### Calculated density and mean nearest-neighbour distance of crystals that contain iron

Calculated values (SevenNet-l3i5, SevenNet) of the density and mean nearest-neighbour distance are listed for 18 crystals that contain iron.

| crystal | structure | density (g/cm³) | mean nearest-neighbour distance (Å) |
|---|---|---|---|
| KCr2FeO8 | C2/m | 2.781 | 1.79 |
| MgFeF4 | Cmmm | 3.615 | 2.01 |
| Ca2FeTeO6 | Fm-3m | 4.637 | 2.12 |
| FeB4 | Pnnm | 4.643 | 1.75 |
| FeSi | NiAs type | 6.202 | 2.35 |
| Cr4FeCoB4 | P4/m | 6.838 | 2.04 |
| FeB | Cmcm | 6.929 | 1.98 |
| Ti3Fe5 | Im-3m | 6.971 | 2.54 |
| FeRuSiP | Pm | 7.169 | 2.31 |
| FeAs2 | Pnnm | 7.397 | 2.36 |
| MnGaFe2 | Heusler | 8.399 | 2.48 |
| GdFeCoGe2 | I-4m2 | 8.545 | 2.50 |
| FeNi3 | Fm-3m | 8.658 | 2.44 |
| Fe3Pd | Cu3Au type | 8.726 | 2.64 |
| Ga2FeCo | P4/mmm | 8.748 | 2.50 |
| FeCo3 | Pmm2 | 8.829 | 2.45 |
| Ga2FeAu | P4/mmm | 11.325 | 2.57 |
| Ta6FeNi | Pm-3 | 14.844 | 2.62 |

Density and mean nearest-neighbour distance mostly rise together: a higher density usually means a larger mean nearest-neighbour distance. FeNi3 and Ti3Fe5 go against this. FeNi3 has the higher density (8.658 g/cm³ against 6.971 g/cm³), yet its mean nearest-neighbour distance is smaller: 2.44 Å against 2.54 Å. The mean nearest-neighbour distance is largest for Fe3Pd (2.64 Å) and smallest for FeB4 (1.75 Å).